For 10 crystals of space group Immm that contain nitrogen, the table gives densities of states near the Fermi level as calculated with r2SCAN+rVV10 in VASP. The crystal structures were relaxed beforehand with another method, PBEsol. The column of mean atomic mass follows from the formula alone.

| crystal | DOS within 0.2 eV of the Fermi level (states/eV per atom) | mean atomic mass (u) |
|---|---|---|
| Ti3Nb2N5 | 0.433 | 39.9 |
| Ti4NbN5 | 0.416 | 35.4 |
| HfTi2N3 | 0.392 | 52.7 |
| ZrTi4N5 | 0.387 | 35.3 |
| HfTi4N5 | 0.384 | 44.0 |
| Zr4NbN5 | 0.361 | 52.8 |
| HfNb4N5 | 0.337 | 62.0 |
| Hf4NbN5 | 0.336 | 87.7 |
| Hf2NbCN2 | 0.291 | 81.7 |
| HfNb2N3 | 0.284 | 67.7 |

- As a rule, a higher density of states near the Fermi level goes with a lower mean atomic mass in this table.
- Against the trend, the mean atomic mass of Ti3Nb2N5 (39.9 u) is higher than that of ZrTi4N5 (35.3 u), even though the density of states near the Fermi level of Ti3Nb2N5 is higher, 0.433 states/eV per atom against 0.387 states/eV per atom.
- Taking the 5 crystals that contain titanium as one group, their mean density of states near the Fermi level is 0.402 states/eV per atom, against 0.322 states/eV per atom for the rest.